Below are 6 crystals of space group P4/mmm that contain chlorine with their density and formation energy, each calculated with r2SCAN using the unnamed code.

| crystal | density (g/cm³) | formation energy (eV/atom) |
|---|---|---|
| Ag2ClF | 6.21 | -0.86 |
| Cs2AuPCl6 | 4.24 | -1.21 |
| Cs2AuSbCl6 | 4.20 | -1.35 |
| K2PtCl4 | 3.38 | -1.58 |
| K2PdCl4 | 2.65 | -1.62 |
| K2NiCl4 | 2.32 | -1.63 |

Of all the crystals listed, Ag2ClF has the highest formation energy (-0.86 eV/atom) and K2NiCl4 the lowest (-1.63 eV/atom). Sorted by formation energy, the crystals stand in exactly the same order as sorted by density, without exception. Along K2NiCl4 -1.63 eV/atom, K2PdCl4 -1.62 eV/atom, K2PtCl4 -1.58 eV/atom, where one element moves down its group and the rest stays the same, the formation energy goes up at every step.